Work function and density of states near the Fermi level for a set of films that contain titanium

For 13 films that contain titanium, work function and density of states near the Fermi level were computed with VASP at the PBEsol level and are collected below. Crystal structures were relaxed beforehand with PBE.

| crystal | crystal structure | film | work function (eV) | DOS within 0.2 eV of the Fermi level (states/eV per atom) |
|---|---|---|---|---|
| TiW5(010) | Cmmm | 20.2 Å | 4.97 | 0.59 |
| TiVSi4(010) | P2_1/m | 7.1 Å | 4.56 | 0.55 |
| TiWN2(10-10) | P-3m1 | 7.4 Å | 4.38 | 0.53 |
| TiAl2(010) | Cmmm | 6.1 Å | 4.31 | 0.45 |
| TiTaAl4(010) | Amm2 | 3.9 Å | 4.22 | 0.72 |
| TiNbAl4(010) | Amm2 | 3.9 Å | 4.18 | 1.00 |
| TiNbSi2(100) | Immm | 7.2 Å | 4.04 | 0.70 |
| TiSi2(100) | Fddd | 3.6 Å | 3.98 | 0.68 |
| ZrTiSi2(010) | Pmc2_1 | 5.2 Å | 3.98 | 1.25 |
| TiIn(11-20) | WC type | 4.6 Å | 3.97 | 0.92 |
| TiAl4(11-20) | R-3m | 8.8 Å | 3.75 | 0.72 |
| Hf3TiC2N2(110) | P4mm | 11.4 Å | 3.12 | 0.23 |
| ZrTiN2(110) | P4/mmm | 6.7 Å | 2.55 | 0.44 |

With 1.25 states/eV per atom, the density of states near the Fermi level of ZrTiSi2(010) is the highest in the set. At the other end, Hf3TiC2N2(110) has 0.23 states/eV per atom. No clear relation between density of states near the Fermi level and work function is apparent in this table. Among the 3 crystals that contain nitrogen, the mean density of states near the Fermi level is 0.40 states/eV per atom. For all others it is 0.76 states/eV per atom.